The following table gathers calculated values of the lattice parameter b, lattice parameter a and effective hole mass for 6 crystals of space group Amm2. All of them come from TPSS calculations carried out in VASP.

| crystal | b (Å) | a (Å) | hole mass (mₑ) |
|---|---|---|---|
| BaCaTi2O6 | 5.585 | 7.855 | 1.31 |
| ScTaGe2O6 | 5.819 | 7.937 | 0.81 |
| ScTaSn2O6 | 5.845 | 8.057 | 0.56 |
| ScNbPb2O6 | 5.831 | 8.126 | 0.60 |
| ScTaPb2O6 | 5.804 | 8.158 | 0.58 |
| KLaHf2O6 | 5.793 | 8.278 | 1.36 |

- In this set, no crystal exceeds KLaHf2O6 in effective hole mass (1.36 mₑ), and none falls below ScTaSn2O6 (0.56 mₑ).
- There is a general tendency for the lattice parameter b to be smaller where the effective hole mass is larger.
- Compare ScTaGe2O6 with ScTaPb2O6. Although ScTaGe2O6 has the larger effective hole mass (0.81 mₑ versus 0.58 mₑ), its lattice parameter b of 5.819 Å is larger than that of ScTaPb2O6, which is 5.804 Å.
- The 3 crystals that contain tantalum have a mean effective hole mass of 0.65 mₑ, the others one of 1.09 mₑ.
- Along ScTaGe2O6 0.81 mₑ, ScTaSn2O6 0.56 mₑ, ScTaPb2O6 0.58 mₑ, in which one element descends its group of the periodic table, the effective hole mass moves up and down rather than in one direction.